Table of maximum atomic spin moment and maximum gap near the Fermi level for selenium-doped crystals

We calculated the maximum atomic spin moment and maximum gap near the Fermi level of 8 selenium-doped crystals with r2SCAN as implemented in VASP, and the values are collected in the table.

```
crystal    crystal structure                      defect  max. spin moment of an atom (μB)  max. gap near the Fermi level (eV)
NaCa2TlI6               Amm2  Se-doped, cell of 30 atoms                             0.343                                3.34
LiTaO3                   R3c  Se-doped, cell of 40 atoms                             0.458                                1.34
KClO3                 P2_1/m  Se-doped, cell of 40 atoms                             0.213                                4.60
LaBr3                 P6_3/m  Se-doped, cell of 24 atoms                             0.487                                2.08
GaP                 wurtzite  Se-doped, cell of 48 atoms                             0.200                                0.49
BaBr2                   Pnma  Se-doped, cell of 24 atoms                             0.506                                2.84
Si5SnN8                   Pm  Se-doped, cell of 28 atoms                             0.289                                0.73
K2BrClO6                 R3m  Se-doped, cell of 40 atoms                             0.191                                3.36
```

Within this table, the maximum atomic spin moment could not be predicted from the maximum gap near the Fermi level.